## Defect formation energy and outward shift of the neighbours across point defects in crystals that contain tungsten

15 point defects in crystals that contain tungsten listed. Their defect formation energy and outward shift of the neighbours were calculated with rVV10, run in the unnamed code.

```
crystal	crystal structure	defect	defect formation energy (eV)	mean outward shift of neighbours (Å)
WMoO6	Pm	O vacancy (site 1 of 6), cell of 31 atoms	2.911	0.44
Zr3WSe6S2	P3m1	Se vacancy (site 6 of 6), cell of 35 atoms	2.535	0.31
NbW2MoS8	P-6m2	S-on-W antisite, cell of 36 atoms	5.644	0.11
TaWMoS6	P3m1	Mo vacancy, cell of 35 atoms	5.686	0.08
NbWSe4	P-6m2	W vacancy, cell of 23 atoms	3.916	0.03
W2Mo2TeS7	P3m1	Mo-on-W antisite (next to 6 S), cell of 36 atoms	-0.239	0.00
W2Mo2Se5S3	P3m1	Mo-on-W antisite (site 1 of 2), cell of 36 atoms	-0.335	0.00
W2Se3S	P3m1	W vacancy (next to 6 Se), cell of 23 atoms	4.088	-0.02
WMoSe4	Pmma	Se vacancy (next to 2 Mo and 1 W), cell of 23 atoms	2.869	-0.06
Hf3WSe8	Pmm2	W-on-Hf antisite (site 3 of 3), cell of 24 atoms	2.789	-0.10
WMo3Te7S	Cm	Te vacancy (site 3 of 7), cell of 23 atoms	2.852	-0.11
WMo3Te5S3	Cm	Mo vacancy (site 3 of 3), cell of 23 atoms	4.014	-0.13
WSe2	P6_3/mmc	W-on-Se antisite, cell of 24 atoms	4.841	-0.15
WMoTe4	Pm	W-on-Te antisite (site 6 of 8), cell of 24 atoms	3.773	-0.16
WMo3Te7Se	P3m1	W-on-Te antisite (site 5 of 7), cell of 36 atoms	4.295	-0.17
```

For outward shift of the neighbours, the O vacancy in WMoO6 is at the top with 0.44 Å and the W-on-Te antisite in WMo3Te7Se at the bottom with -0.17 Å. Checked defect formation energy against outward shift of the neighbours. No clear relation in this set. The 5 crystals that contain tellurium average -0.11 Å in outward shift of the neighbours. The others average 0.06 Å. Defect formation energy is almost equal for the O vacancy in WMoO6 and the Se vacancy in WMoSe4, at 2.911 eV and 2.869 eV. But outward shift of the neighbours is 0.44 Å for the O vacancy in WMoO6 and -0.06 Å for the Se vacancy in WMoSe4.

All defects here are neutral. Energies refer to exchange of atoms with the pure elements.